**Table of change in volume per atom and substitution energy for gallium-doped crystals**

For 14 gallium-doped crystals, the table gives the change in volume per atom and substitution energy as calculated with r2SCAN in VASP 6.6.1.

```json
[
  {"crystal": "Ti4As3", "crystal structure": "I-43d", "defect": "Ga-doped, cell of 28 atoms", "change in volume (%)": 0.0, "substitution energy (eV)": 1.034},
  {"crystal": "Na2MgC2O6", "crystal structure": "R-3", "defect": "Ga-doped, cell of 44 atoms", "change in volume (%)": 3.9, "substitution energy (eV)": 3.268},
  {"crystal": "Mg2SnSe3", "crystal structure": "Immm", "defect": "Ga-doped, cell of 30 atoms", "change in volume (%)": -2.2, "substitution energy (eV)": 0.001},
  {"crystal": "Ti3Co3SiGe2", "crystal structure": "P-6", "defect": "Ga-doped, cell of 27 atoms", "change in volume (%)": 0.1, "substitution energy (eV)": 0.410},
  {"crystal": "LiSb", "crystal structure": "P4/mmm", "defect": "Ga-doped, cell of 32 atoms", "change in volume (%)": 1.3, "substitution energy (eV)": 1.736},
  {"crystal": "KHgAs", "crystal structure": "P6_3/mmc", "defect": "Ga-doped, cell of 24 atoms", "change in volume (%)": -0.5, "substitution energy (eV)": 0.165},
  {"crystal": "Al3Pt2", "crystal structure": "P-3m1", "defect": "Ga-doped, cell of 45 atoms", "change in volume (%)": 0.1, "substitution energy (eV)": 0.765},
  {"crystal": "Hf2Ge", "crystal structure": "I4/mcm", "defect": "Ga-doped, cell of 24 atoms", "change in volume (%)": 0.3, "substitution energy (eV)": 0.589},
  {"crystal": "TaGe2B", "crystal structure": "P3m1", "defect": "Ga-doped, cell of 36 atoms", "change in volume (%)": 0.0, "substitution energy (eV)": 0.163},
  {"crystal": "TiNbAl2Ru4", "crystal structure": "P4/mmm", "defect": "Ga-doped, cell of 32 atoms", "change in volume (%)": 0.1, "substitution energy (eV)": 0.600},
  {"crystal": "Ti3Al", "crystal structure": "P6_3/mmc", "defect": "Ga-doped, cell of 24 atoms", "change in volume (%)": -0.4, "substitution energy (eV)": -0.182},
  {"crystal": "FeSi", "crystal structure": "CsCl type", "defect": "Ga-doped, cell of 32 atoms", "change in volume (%)": 0.5, "substitution energy (eV)": 0.451},
  {"crystal": "MgZnCdO3", "crystal structure": "P2_1/m", "defect": "Ga-doped, cell of 24 atoms", "change in volume (%)": -0.4, "substitution energy (eV)": 0.412},
  {"crystal": "Al7Co", "crystal structure": "P2/m", "defect": "Ga-doped, cell of 32 atoms", "change in volume (%)": 0.1, "substitution energy (eV)": 0.105}
]
```

On the whole, the substitution energy is higher where the change in volume per atom is larger. Against this tendency, Ga-doped FeSi has a larger change in volume per atom than Ga-doped Ti4As3 (0.5 % against 0.0 %) and still a lower substitution energy (0.451 eV against 1.034 eV). At the top of the range of substitution energy is Ga-doped Na2MgC2O6 with 3.268 eV. At the bottom is Ga-doped Ti3Al with -0.182 eV. Here the defects are treated as neutral, with their energies given for exchange of atoms with the pure elements.